### Calculated values of band gap and ionisation energy across films with (111) faces

For 8 films with (111) faces, the band gap and ionisation energy were calculated with PBEsol using CP2K 2026.2, and the results are collected in the table below.

```json
[
  {"crystal": "Ca2Si(111)", "crystal structure": "antifluorite", "film": "4.1 Å", "band gap (eV)": 0.782, "ionisation energy (eV)": 2.69},
  {"crystal": "Ge(111)", "crystal structure": "diamond", "film": "16.4 Å, H-capped", "band gap (eV)": 0.244, "ionisation energy (eV)": 4.36},
  {"crystal": "Si(111)", "crystal structure": "diamond", "film": "12.6 Å, H-capped", "band gap (eV)": 1.051, "ionisation energy (eV)": 4.72},
  {"crystal": "Cu2O(111)", "crystal structure": "Pn-3m", "film": "7.4 Å", "band gap (eV)": 0.552, "ionisation energy (eV)": 5.06},
  {"crystal": "Rb2PdCl6(111)", "crystal structure": "Fm-3m", "film": "17.1 Å", "band gap (eV)": 1.171, "ionisation energy (eV)": 6.61},
  {"crystal": "BaCl2(111)", "crystal structure": "fluorite", "film": "8.4 Å", "band gap (eV)": 5.277, "ionisation energy (eV)": 7.12},
  {"crystal": "CaCl2(111)", "crystal structure": "fluorite", "film": "15.3 Å", "band gap (eV)": 5.049, "ionisation energy (eV)": 7.45},
  {"crystal": "SrF2(111)", "crystal structure": "fluorite", "film": "13.3 Å", "band gap (eV)": 6.516, "ionisation energy (eV)": 7.72}
]
```

There is a broad tendency for a larger band gap to go with a higher ionisation energy. Ca2Si(111) and Ge(111) go against this tendency. Ca2Si(111) has the larger band gap (0.782 eV against 0.244 eV), yet its ionisation energy is lower (2.69 eV against 4.36 eV). SrF2(111) tops the table for ionisation energy with 7.72 eV, while Ca2Si(111) comes last with 2.69 eV. For the 3 entries that contain chlorine, the mean ionisation energy comes to 7.06 eV. For all other entries it is 4.91 eV.